Data for crystals that contain nitrogen: elastic constants C12

The table below lists the elastic constants C12 of 9 crystals that contain nitrogen, as calculated with PBE in VASP. The mean atomic mass is included for reference. It is obtained from the formula, not from the calculations.

```
crystal    structure  mean atomic mass (u)  C12 (GPa)
TiWN            P31m                 81.90     154.81
Ga2AsN         P-4m2                 57.09      72.71
GaInN2        P4/mmm                 53.14      53.97
Al2GaAs2N       P3m1                 47.92      71.77
ScInN2           R3m                 46.95     101.61
YScAlN3         P3m1                 33.81     127.63
V4CN3          Pm-3m                 32.23     176.95
Al2GaBN4        P3m1                 23.82     208.15
Mg4N           Pm-3m                 22.25      45.80
```

Within this table, the elastic constant C12 gives no clear indication of the mean atomic mass. The lowest elastic constant C12 is obtained for Mg4N, with 45.80 GPa, and the highest for Al2GaBN4, with 208.15 GPa. Some of the crystals considered here exist only on paper, and calculations of this kind give no indication of whether all of them can be made.